The table contains 6 crystals that contain magnesium together with their density of states at the Fermi level and Fermi velocity, which were calculated with PBEsol in SIESTA 5.4.2.

| crystal | DOS at the Fermi level (states/eV per atom) | mean Fermi velocity (×10⁵ m/s) |
|---|---|---|
| MgInAg2 (Heusler) | 0.201 | 14.250 |
| MgHfTlAg (F-43m) | 0.333 | 5.564 |
| MgInPd2 (Heusler) | 0.369 | 9.810 |
| MgScTlAg (F-43m) | 0.381 | 6.855 |
| MgZrTlAg (F-43m) | 0.391 | 4.501 |
| MgTiTlAg (F-43m) | 0.645 | 2.770 |

The Fermi velocity ranged from 2.770 ×10⁵ m/s for MgTiTlAg to 14.250 ×10⁵ m/s for MgInAg2. When the crystals were compared, those with a higher density of states at the Fermi level mostly had a lower Fermi velocity. An exception to this was MgInPd2: its density of states at the Fermi level (0.369 states/eV per atom) was higher than that of MgHfTlAg (0.333 states/eV per atom), but its Fermi velocity (9.810 ×10⁵ m/s) was higher than that of MgHfTlAg (5.564 ×10⁵ m/s). In the series MgTiTlAg 2.770 ×10⁵ m/s, MgZrTlAg 4.501 ×10⁵ m/s, MgHfTlAg 5.564 ×10⁵ m/s, only one element changed, moving down a group of the periodic table, and the Fermi velocity increased at every step.